Below are 11 crystals that contain calcium with their band gap, volume per atom, electronic permittivity and static permittivity, each calculated in VASP 6.6.1 using PBEsol. As a rule, PBEsol gives band gaps that are smaller than measured ones.

```
crystal,band gap (eV),volume per atom (Å³),electronic relative permittivity,static relative permittivity
CaMg3F8 (Pm-3m),6.176,10.815,2.20,10.8
Ca3CdO4 (Cmmm),2.626,13.417,4.29,15.8
SrCaO2 (P-6m2),3.001,15.085,4.00,14.4
Ca2BrN (R-3m),2.314,19.875,5.10,13.6
SrCa2S3 (P-3m1),2.166,23.796,5.11,11.7
CaMg3Se4 (Cm),2.392,28.030,4.62,7.4
Ca4Te3Se (Pm-3m),1.454,29.878,6.65,14.5
Ca2Br3Cl (Pm),4.483,30.790,3.21,7.5
Ca2AsBr (P3m1),1.768,30.790,5.31,9.6
Ca2SbI (P3m1),1.548,37.742,5.93,9.8
Ca2TeSe (R3m),2.524,38.493,4.22,6.6
```

Sorting by volume per atom roughly reverses the order by static permittivity: the larger the volume per atom, the lower the static permittivity, on the whole. Exceptions exist, among them Ca4Te3Se and CaMg3F8. The volume per atom of Ca4Te3Se is larger (29.878 Å³ versus 10.815 Å³), while its static permittivity is higher (14.5 versus 10.8). Ca2SbI and CaMg3Se4 likewise go against the tendency. The volume per atom of Ca2SbI is larger (37.742 Å³ against 28.030 Å³), while its static permittivity is higher (9.8 against 7.4 for CaMg3Se4). At the top in volume per atom stands Ca2TeSe with 38.493 Å³, at the bottom CaMg3F8 with 10.815 Å³. The 3 crystals that contain selenium have a mean volume per atom of 32.134 Å³, the rest 22.789 Å³.